Here are the calculated mean nearest-neighbour distance and band gap of 8 sheets that contain gallium. Method: PBEsol, run in GPAW.

| crystal | mean nearest-neighbour distance (Å) | band gap (eV) |
|---|---|---|
| AlGa5Se3S3 | 2.37 | 1.85 |
| GaBi2SbS6 | 2.58 | 0.82 |
| GaSb3Te2SeS3 | 2.65 | 0.32 |
| Ga2In4TeSe5 | 2.58 | 1.13 |
| Al4GaInTe3Se3 | 2.51 | 1.90 |
| Ga3In3Se4S2 | 2.47 | 1.80 |
| AlGa2In3S6 | 2.41 | 2.16 |
| AlGaTe2 | 2.57 | 1.37 |

Across the table, the mean nearest-neighbour distance ranges from 2.37 Å for AlGa5Se3S3 to 2.65 Å for GaSb3Te2SeS3. In most cases, the crystal with the larger mean nearest-neighbour distance has the smaller band gap. Compare Al4GaInTe3Se3 and AlGa5Se3S3. Al4GaInTe3Se3 has a larger mean nearest-neighbour distance (2.51 Å, against 2.37 Å for AlGa5Se3S3), but a larger band gap (1.90 eV, against 1.85 eV).